### Cadmium-doped crystals: maximum atomic spin moment and gap between filled and empty levels

For 10 cadmium-doped crystals, the maximum atomic spin moment and gap between filled and empty levels below were calculated with PBEsol in GPAW 26.7.0.

| crystal | crystal structure | defect | max. spin moment of an atom (μB) | gap between filled and empty levels (eV) |
|---|---|---|---|---|
| ScAl4InN6 | Cm | Cd-doped, cell of 36 atoms | 0.131 | 0.063 |
| MgAl2H8 | – | Cd-doped, sheet, cell of 44 atoms | 0.200 | 1.465 |
| LiCl | R-3m | Cd-doped, +1% biaxial strain in the (111) plane, cell of 32 atoms | 0.261 | 0.021 |
| AlN | zinc blende | Cd-doped, cell of 32 atoms | 0.059 | 0.000 |
| KCr2TlF6 | Fm-3m | Cd-doped, cell of 40 atoms | 3.424 | 0.000 |
| AlCuO2 | R-3m | Cd-doped, cell of 28 atoms | 0.119 | 0.000 |
| KFeSe2 | C2/c | Cd-doped, cell of 32 atoms | 2.820 | 0.000 |
| CaCr2O4 | spinel | Cd-doped, cell of 28 atoms | 2.687 | 0.000 |
| MnNiO3 | R-3 | Cd-doped, cell of 40 atoms | 2.514 | 0.736 |
| Al2SiO5 | Pnma | Cd-doped, cell of 32 atoms | 0.124 | 0.027 |

Gap between filled and empty levels and maximum atomic spin moment show no clear relation in this table.